# Computed minimum direct gaps of selected crystals that contain lanthanum

For 13 crystals that contain lanthanum, the minimum direct gaps were calculated with LDA using VASP 6.6.1, and the results are given below. All structures used here had first been relaxed with PBE. The column for mean atomic mass follows from the formula of each crystal and does not depend on the calculations.

| crystal | structure | mean atomic mass (u) | minimum direct gap (eV) |
|---|---|---|---|
| LiLaTiO4 | P4/nmm | 36.82 | 2.319 |
| LaBO3 | P2_1/m | 39.54 | 4.225 |
| La2Ti3ZnO10 | I-4m2 | 40.42 | 2.198 |
| LaYSc2O6 | R32 | 41.37 | 3.811 |
| La2ScAlO6 | P4/mmm | 44.58 | 2.824 |
| LaScO3 | P3m1 | 46.37 | 3.546 |
| La2YAlO6 | P4/mmm | 48.97 | 1.773 |
| LaYO3 | P3m1 | 55.16 | 4.291 |
| La4Y2O9 | C2/m | 58.50 | 3.907 |
| La2O3 | R-3c | 65.16 | 3.839 |
| La2O3 | Pbcn | 65.16 | 3.867 |
| La2O3 | Ia-3 | 65.16 | 3.478 |
| LaNbPb2O6 | Pmm2 | 74.22 | 1.974 |

No clear connection between the mean atomic mass and the minimum direct gap can be seen in this table. The largest minimum direct gap belongs to LaYO3, at 4.291 eV, while La2YAlO6 has the smallest, at 1.773 eV.